The table below holds the effective electron mass, minimum direct gap and effective hole mass of 10 crystals of space group Cm, obtained from LDA calculations performed in GPAW. These calculations start from structures relaxed with PBE+D3(BJ). The column of mean atomic mass is derived from the formula alone.

<table>
<tr><th>crystal</th><th>electron mass (mₑ)</th><th>mean atomic mass (u)</th><th>minimum direct gap (eV)</th><th>hole mass (mₑ)</th></tr>
<tr><td>W2MoSe2S4</td><td>0.584</td><td>83</td><td>1.45</td><td>0.7</td></tr>
<tr><td>ZnSnS2</td><td>0.247</td><td>62</td><td>1.28</td><td>0.3</td></tr>
<tr><td>Y2Bi2Te3Se3</td><td>0.194</td><td>122</td><td>0.88</td><td>0.4</td></tr>
<tr><td>As4Se3S3</td><td>0.159</td><td>63</td><td>0.87</td><td>0.3</td></tr>
<tr><td>Sc2Sb2Te3S3</td><td>2.863</td><td>81</td><td>0.84</td><td>0.4</td></tr>
<tr><td>Ga5InTe6</td><td>0.122</td><td>102</td><td>0.59</td><td>0.2</td></tr>
<tr><td>BiSb3Te3S3</td><td>0.210</td><td>105</td><td>0.40</td><td>0.4</td></tr>
<tr><td>Ga3InSe4</td><td>0.071</td><td>80</td><td>0.36</td><td>0.1</td></tr>
<tr><td>Ga2TeSe</td><td>0.081</td><td>87</td><td>0.35</td><td>0.1</td></tr>
<tr><td>As4P3Br3</td><td>0.290</td><td>63</td><td>0.32</td><td>0.7</td></tr>
</table>

- At the extremes of effective electron mass lie Sc2Sb2Te3S3, with 2.863 mₑ, and Ga3InSe4, with 0.071 mₑ.
- Crystals with a larger effective electron mass tend to have a larger effective hole mass as well.
- Compared with Y2Bi2Te3Se3, ZnSnS2 has a larger effective electron mass, 0.247 mₑ against 0.194 mₑ, and nevertheless a smaller effective hole mass, 0.3 mₑ against 0.4 mₑ.
- The comparison of Sc2Sb2Te3S3 with As4P3Br3 shows the same kind of deviation, as Sc2Sb2Te3S3 has a larger effective electron mass, 2.863 mₑ compared with 0.290 mₑ, and nevertheless a smaller effective hole mass, 0.4 mₑ compared with 0.7 mₑ.